### Calculated effective hole mass and band gap of crystals that contain barium

This table gathers calculated values of effective hole mass and band gap for 8 crystals that contain barium. The calculations used r2SCAN and were run in GPAW 26.7.0.

| crystal | structure | hole mass (mₑ) | band gap (eV) |
|---|---|---|---|
| Ba3SrTa2O9 | P6_3/mmc | 2.52 | 4.444 |
| BaTiO3 | I4/m | 2.19 | 2.865 |
| BaCaTi2O6 | Amm2 | 1.25 | 2.492 |
| Ba2ZrHfO6 | Fm-3m | 1.23 | 3.897 |
| Ba2HfTiO6 | Fm-3m | 1.19 | 2.849 |
| Ba2SrTi3O9 | Cm | 1.19 | 2.553 |
| BaTiS3 | P3m1 | 0.96 | 0.879 |
| BaZrTiSnO6 | P4mm | 0.73 | 1.458 |

The band gap ranges from 0.879 eV for BaTiS3 to 4.444 eV for Ba3SrTa2O9. As a general tendency, the effective hole mass is larger in crystals whose band gap is larger. Compare Ba2HfTiO6 and BaCaTi2O6: the band gap is larger for Ba2HfTiO6 (2.849 eV against 2.492 eV), while the effective hole mass of Ba2HfTiO6 is smaller (1.19 mₑ against 1.25 mₑ). BaTiO3 and Ba2HfTiO6 are close in band gap (2.865 eV, 2.849 eV) yet far apart in effective hole mass (2.19 mₑ, 1.19 mₑ).